### Crystals that contain hafnium and their volume per atom, birefringence and refractive index

Each row is one of 6 crystals that contain hafnium. The columns give the volume per atom, birefringence and refractive index. These were calculated in the unnamed plane-wave code with r2SCAN.

```json
[
  {"crystal": "HfTiPb2O6", "structure": "I4mm", "volume per atom (Å³)": 13.377, "birefringence, extraordinary less ordinary index": -0.05, "long-wavelength refractive index": 2.460},
  {"crystal": "MgHfAl2O6", "structure": "R3", "volume per atom (Å³)": 9.703, "birefringence, extraordinary less ordinary index": -0.04, "long-wavelength refractive index": 1.877},
  {"crystal": "HfPtSi", "structure": "half-Heusler", "volume per atom (Å³)": 18.656, "birefringence, extraordinary less ordinary index": 0.00, "long-wavelength refractive index": 3.746},
  {"crystal": "HfSO", "structure": "P2_13", "volume per atom (Å³)": 15.277, "birefringence, extraordinary less ordinary index": 0.00, "long-wavelength refractive index": 2.556},
  {"crystal": "Ba2HfTiO6", "structure": "Fm-3m", "volume per atom (Å³)": 13.604, "birefringence, extraordinary less ordinary index": 0.00, "long-wavelength refractive index": 2.245},
  {"crystal": "HfSe2", "structure": "I-42d", "volume per atom (Å³)": 33.542, "birefringence, extraordinary less ordinary index": 0.10, "long-wavelength refractive index": 2.286}
]
```

Crystals with a higher birefringence mostly have a larger volume per atom. MgHfAl2O6 is an exception. Its birefringence is higher than that of HfTiPb2O6 (-0.04 against -0.05). But its volume per atom is smaller: 9.703 Å³ against 13.377 Å³. The volume per atom is largest for HfSe2 (33.542 Å³) and smallest for MgHfAl2O6 (9.703 Å³).